# Table of density of states near the Fermi level, substitution energy and distance to the site's neighbours for point defects in crystals that contain tin

Below are density of states near the Fermi level, substitution energy and distance to the site's neighbours for 12 point defects in crystals that contain tin. They come from calculations with PBEsol, carried out in the unnamed plane-wave code.

```
crystal     crystal structure                      defect  DOS within 0.4 eV of the Fermi level (states/eV per atom)  substitution energy (eV)  mean distance to neighbours (Å)
Si2GeSn                  P3m1   S-doped, cell of 36 atoms                                                       0.17                    −0.111                           2.6190
AuSn                NiAs type  Cu-doped, cell of 32 atoms                                                       0.33                     0.312                           2.7468
Ge2Sn                    P3m1  Sb-doped, cell of 24 atoms                                                       0.15                     0.467                           2.6730
GaCu6Sn                 P-6m2  Zn-doped, cell of 48 atoms                                                       0.28                     0.196                           2.6324
Si3Ge3Sn2                  Cm   P-doped, cell of 32 atoms                                                       0.13                     0.303                           2.5173
Si3Ge2SnC2               P3m1  Ga-doped, cell of 32 atoms                                                       0.13                    −0.949                           2.0661
Li7Sn2                   Cmmm  In-doped, cell of 36 atoms                                                       0.21                     0.901                           3.0153
CoSn2                  I4/mcm  Ni-doped, cell of 24 atoms                                                       0.52                    −0.186                           2.7187
Si4Ge3SnC2                 Cm  Sb-doped, cell of 30 atoms                                                       0.10                     0.842                           2.5497
Au5Sn                     R32  Mo-doped, cell of 24 atoms                                                       0.43                     1.817                           2.8538
GeSn                     P3m1   P-doped, cell of 24 atoms                                                       0.21                     0.421                           2.5596
PtSn2                fluorite  Au-doped, cell of 24 atoms                                                       0.39                     1.096                           2.8571
```

Of all entries, In-doped Li7Sn2 shows the largest distance to the site's neighbours (3.0153 Å) and Ga-doped Si3Ge2SnC2 the smallest (2.0661 Å). On the whole, the distance to the site's neighbours rises with the density of states near the Fermi level: where the density of states near the Fermi level is higher, the distance to the site's neighbours is mostly larger too. For Ni-doped CoSn2 and In-doped Li7Sn2 the order is different: Ni-doped CoSn2 has the higher density of states near the Fermi level (0.52 states/eV per atom versus 0.21 states/eV per atom), while its distance to the site's neighbours (2.7187 Å) is smaller than that of In-doped Li7Sn2 (3.0153 Å). The mean distance to the site's neighbours is 2.4380 Å for the 4 crystals that contain silicon and 2.7571 Å for the rest.

All defects are taken as neutral. Their energies refer to atoms exchanged with the pure elements.